## Mean nearest-neighbour distance and surface energy of films that contain germanium from calculation

Below are 7 films that contain germanium. Their mean nearest-neighbour distance and surface energy come from r2SCAN calculations carried out in the unnamed code.

| crystal | crystal structure | film | mean nearest-neighbour distance (Å) | surface energy (J/m²) |
|---|---|---|---|---|
| Si3Ge3Sn2C2(11-20) | R3m | 7.5 Å | 2.1347 | 0.670 |
| CuGe2As3(010) | Cc | 5.9 Å | 2.3664 | 0.750 |
| HfGeSe(100) | P4/nmm | 3.7 Å | 2.5912 | 0.815 |
| SrAlGe(11-20) | P-6m2 | 10.7 Å | 2.7756 | 0.861 |
| NiPdGe2(100) | Pmn2_1 | 8.8 Å | 2.3759 | 1.383 |
| ReGe2(100) | C2/m | 16.0 Å | 2.5278 | 1.698 |
| GeN2(110) | Pa-3 | 8.3 Å | 1.5817 | 2.714 |

The mean nearest-neighbour distance and the surface energy vary here without a clear connection. GeN2(110) has the highest surface energy in the table, 2.714 J/m², and Si3Ge3Sn2C2(11-20) the lowest, 0.670 J/m².